### Calculated surface energy, mean nearest-neighbour distance and work function of films that contain silicon

The table below lists the surface energy, mean nearest-neighbour distance and work function of 16 films that contain silicon, all calculated with r2SCAN in the unnamed code.

| crystal | crystal structure | film | surface energy (J/m²) | mean nearest-neighbour distance (Å) | work function (eV) |
|---|---|---|---|---|---|
| BaSi(100) | Cmcm | 7.4 Å | 0.9 | 2.919 | 3.1 |
| SiSn2Pb(11-20) | R3m | 6.7 Å | 0.7 | 2.718 | 4.8 |
| VMo4Si2Ge(101) | I4/mcm | 4.3 Å | 2.1 | 2.485 | 4.5 |
| NbSiC2(11-20) | R3m | 9.6 Å | 1.8 | 1.907 | 3.9 |
| Sc2AlSi2(100) | P4/mbm | 19.6 Å | 1.5 | 2.549 | 3.6 |
| Hf2TaSi2(100) | P4/mbm | 10.2 Å | 2.8 | 2.578 | 4.0 |
| TaSi2(11-20) | P6_222 | 4.0 Å | 2.2 | 2.518 | 4.6 |
| HfVSi4(010) | Amm2 | 5.4 Å | 1.9 | 2.480 | 4.6 |
| Ni2Pd4Si3(010) | Amm2 | 10.6 Å | 2.0 | 2.340 | 4.7 |
| TiRu2Si(110) | Heusler | 10.5 Å | 2.7 | 2.536 | 4.3 |
| CoNiSiGe(001) | P2_1/m | 5.9 Å | 1.7 | 2.250 | 4.4 |
| TiTa2Si2(100) | P4/mbm | 9.9 Å | 3.0 | 2.514 | 4.3 |
| Si7C(010) | Cm | 7.3 Å | 1.4 | 2.088 | 5.0 |
| Hf3Si2(101) | P4/mbm | 4.8 Å | 2.5 | 2.610 | 3.7 |
| RuSi(110) | CsCl type | 6.2 Å | 1.8 | 2.487 | 4.9 |
| MoSi2(11-20) | P6_222 | 6.1 Å | 2.2 | 2.509 | 4.3 |

TiTa2Si2(100) has the highest surface energy in the table, at 3.0 J/m², and SiSn2Pb(11-20) has the lowest surface energy, at 0.7 J/m². We find no clear relation between the surface energy and the work function in this table. Splitting the table, we find a mean surface energy of 2.7 J/m² for the 3 crystals that contain tantalum and of 1.8 J/m² for all others.